### Density, volume per atom and band gap of crystals that contain potassium, calculated values

Using VASP at the PBE+D3 level, I obtained the density, volume per atom and band gap of 9 crystals that contain potassium, as listed below. The column of mean atomic mass needs no calculation, since the formula determines it.

| crystal | structure | density (g/cm³) | volume per atom (Å³) | mean atomic mass (u) | band gap (eV) |
|---|---|---|---|---|---|
| K2SeBr6 | Fm-3m | 3.632 | 32.339 | 71 | 1.552 |
| KNa2AgO2 | I4mm | 3.388 | 18.376 | 37 | 1.798 |
| K3SbS4 | Cmc2_1 | 2.615 | 29.153 | 46 | 2.176 |
| KF | rock salt | 2.474 | 19.497 | 29 | 6.061 |
| KBe2BO3F2 | R-3c | 2.358 | 12.046 | 17 | 6.210 |
| KBe2BO3F2 | R32 | 2.357 | 12.050 | 17 | 6.214 |
| K2BrCl | P4/mmm | 2.289 | 35.102 | 48 | 4.620 |
| KC | Immm | 1.633 | 25.982 | 26 | 3.286 |
| KC | I4_1/acd | 1.626 | 26.102 | 26 | 3.269 |

The volume per atom ranges from 12.046 Å³ for KBe2BO3F2 (R-3c) up to 35.102 Å³ for K2BrCl. Crystals with a larger volume per atom mostly have a higher mean atomic mass as well. I note an exception in KC (I4_1/acd) and KNa2AgO2: KC (I4_1/acd) has the larger volume per atom (26.102 Å³, against 18.376 Å³ for KNa2AgO2), while its mean atomic mass of 26 u is lower than the 37 u of KNa2AgO2. Split into two groups, the table gives a mean volume per atom of 14.157 Å³ for the 3 crystals that contain oxygen and 28.029 Å³ for all others.